# Calculated distance to the site's neighbours, change in volume per atom and substitution energy for cobalt-doped crystals that contain germanium

Here, 6 cobalt-doped crystals that contain germanium are listed with their distance to the site's neighbours, change in volume per atom and substitution energy. Each value was computed with PBEsol in VASP.

```json
[
  {"crystal": "PdIrGe", "crystal structure": "P4/nmm", "defect": "Co-doped, cell of 24 atoms", "mean distance to neighbours (Å)": 2.683, "change in volume (%)": -1.8, "substitution energy (eV)": -0.3},
  {"crystal": "Ni4Pd3SiGe4", "crystal structure": "I4mm", "defect": "Co-doped, cell of 24 atoms", "mean distance to neighbours (Å)": 2.615, "change in volume (%)": -1.5, "substitution energy (eV)": 1.0},
  {"crystal": "Si7Ge", "crystal structure": "R3m", "defect": "Co-doped, cell of 32 atoms", "mean distance to neighbours (Å)": 2.213, "change in volume (%)": -1.4, "substitution energy (eV)": 1.4},
  {"crystal": "Si3GeSn2", "crystal structure": "Imm2", "defect": "Co-doped, cell of 30 atoms", "mean distance to neighbours (Å)": 2.420, "change in volume (%)": -1.3, "substitution energy (eV)": 1.4},
  {"crystal": "Si3Ge", "crystal structure": "Cmcm", "defect": "Co-doped, cell of 32 atoms", "mean distance to neighbours (Å)": 2.216, "change in volume (%)": -1.4, "substitution energy (eV)": 1.4},
  {"crystal": "Si6Ge5Sn", "crystal structure": "P3m1", "defect": "Co-doped, cell of 36 atoms", "mean distance to neighbours (Å)": 2.248, "change in volume (%)": -1.0, "substitution energy (eV)": 1.5}
]
```

In most cases, a larger distance to the site's neighbours goes with a lower substitution energy. The trend does not hold for Co-doped Si6Ge5Sn and Co-doped Si7Ge. Co-doped Si6Ge5Sn has a distance to the site's neighbours of 2.248 Å, while Co-doped Si7Ge has 2.213 Å. However, Co-doped Si6Ge5Sn has a substitution energy of 1.5 eV, which is higher than the 1.4 eV of Co-doped Si7Ge. Co-doped PdIrGe has a distance to the site's neighbours of 2.683 Å. This is the largest distance to the site's neighbours in the table. Co-doped Si7Ge has the smallest distance to the site's neighbours, at 2.213 Å.

The defects are neutral. Their energies are for atoms exchanged with the pure elements.